# Density of states near the Fermi level and Fermi velocity of crystals that contain hydrogen

The table below lists the density of states near the Fermi level and Fermi velocity of 15 crystals that contain hydrogen, calculated with PBE in FLEUR. The structures used were not relaxed with the present method but had been relaxed earlier with PBEsol.

```
crystal          DOS within 0.2 eV of the Fermi level (states/eV per atom)  mean Fermi velocity (×10⁵ m/s)
MoH2 (fluorite)                                                      0.404                            5.79
La2HC (R-3m)                                                         0.439                            4.17
PtH (rock salt)                                                      0.262                            7.32
NiH (rock salt)                                                      0.397                            4.26
LaH2 (fluorite)                                                      0.318                            5.08
HfH2 (I4/mmm)                                                        0.167                            5.04
KErH2 (P-3m1)                                                        3.260                            0.52
TiH2 (fluorite)                                                      0.566                            1.93
MoH (P4_2/mmc)                                                       0.539                            5.05
MgNiH2 (P4/mmm)                                                      0.173                            7.83
NbH2 (fluorite)                                                      0.324                            5.53
ZrH2 (fluorite)                                                      0.457                            2.61
ScCrH2 (Pmmm)                                                        0.414                            3.27
TlH (rock salt)                                                      0.241                           11.30
LuH2 (fluorite)                                                      0.191                            7.23
```

- Where a crystal has a higher Fermi velocity than another, its density of states near the Fermi level is in most cases lower.
- An exception is found for MoH2 and HfH2: MoH2 has the higher Fermi velocity of the two (5.79 ×10⁵ m/s against 5.04 ×10⁵ m/s), yet its density of states near the Fermi level is higher (0.404 states/eV per atom against 0.167 states/eV per atom).
- A further exception is found for MoH and ScCrH2: MoH has the higher Fermi velocity of the two (5.05 ×10⁵ m/s against 3.27 ×10⁵ m/s), yet its density of states near the Fermi level is higher (0.539 states/eV per atom against 0.414 states/eV per atom).
- In terms of density of states near the Fermi level, KErH2 comes out on top with 3.260 states/eV per atom, and HfH2 at the bottom with 0.167 states/eV per atom.